### Point defects in crystals that contain titanium: change in volume per atom and distance to the site's neighbours

Here we compare 16 point defects in crystals that contain titanium by their change in volume per atom and distance to the site's neighbours. All values come from calculations with HSE06 in the unnamed plane-wave code.

| crystal | crystal structure | defect | change in volume (%) | mean distance to neighbours (Å) |
|---|---|---|---|---|
| Ti3In | P6_3/mmc | Zr-doped, cell of 24 atoms | 1.54 | 2.984 |
| Ti2Sn | P6_3/mmc | Al-doped, cell of 36 atoms | -0.70 | 2.867 |
| TiCr2 | cubic Laves | V-doped, cell of 24 atoms | -0.94 | 2.821 |
| TiRu | CsCl type | 25% Mn | -1.09 | 2.636 |
| TiAlCu2 | Heusler | 12.5% V | 0.16 | 2.632 |
| Ti2MoSi2 | P4/mbm | Cr-doped, cell of 30 atoms | -0.74 | 2.505 |
| BaTiO3 | R3m | Ge-doped, cell of 35 atoms | 7.20 | 2.448 |
| TiO2 | rutile | 25% La | 30.85 | 2.420 |
| TiN | rock salt | Ba-doped, cell of 54 atoms | 4.20 | 2.396 |
| Ti2GaC | P6_3/mmc | B-doped, cell of 32 atoms | 0.94 | 2.140 |
| Ti2O | CdI2 type | 25% N | 0.28 | 2.087 |
| Ti2AlC | P6_3/mmc | V-doped, cell of 32 atoms | -1.06 | 2.015 |
| CaTiGeO5 | C2/c | Pb-doped, cell of 32 atoms | 3.58 | 2.012 |
| Zr3TiO8 | P-43m | Hf-doped, cell of 48 atoms | 0.73 | 1.994 |
| Ti2N | rutile | 25% V | -4.05 | 1.984 |
| TiWSi3C5 | P3m1 | N-doped, cell of 40 atoms | -0.70 | 1.930 |

In this table, the change in volume per atom and the distance to the site's neighbours show no clear relation. If we average over the 5 crystals that contain oxygen, we obtain a change in volume per atom of 8.53 %. The remaining crystals give -0.22 %. The change in volume per atom ranges from -4.05 % for Ti2N with 25% V to 30.85 % for TiO2 with 25% La.